### Calculated band gap and lattice parameter c for crystals of space group I-42d

We calculated band gap and lattice parameter c for 9 crystals of space group I-42d with LDA, running ABINIT. The values follow.

```
crystal  band gap (eV)    c (Å)
Ga2BiP            0.00  11.4668
MgSnAs2           0.50  11.7979
GaInN2            0.63   9.2695
MgGeAs2           0.73  10.9629
Ga2SbP            0.88  11.3399
MgSiAs2           1.05  10.5414
Ga2AsP            1.18  10.9771
ScInN2            1.99   9.7921
InBN2             2.07   7.5436
```

The band gap is largest for InBN2 and smallest for Ga2BiP. Broadly, band gap falls as lattice parameter c rises. Ga2AsP and GaInN2 go against this tendency. The lattice parameter c of Ga2AsP is 10.9771 Å and that of GaInN2 is 9.2695 Å, but the band gap of Ga2AsP, 1.18 eV, is larger than that of GaInN2, 0.63 eV. The 3 crystals that contain indium have a mean band gap of 1.56 eV, the others one of 0.72 eV.

LDA usually gives band gaps below the measured values.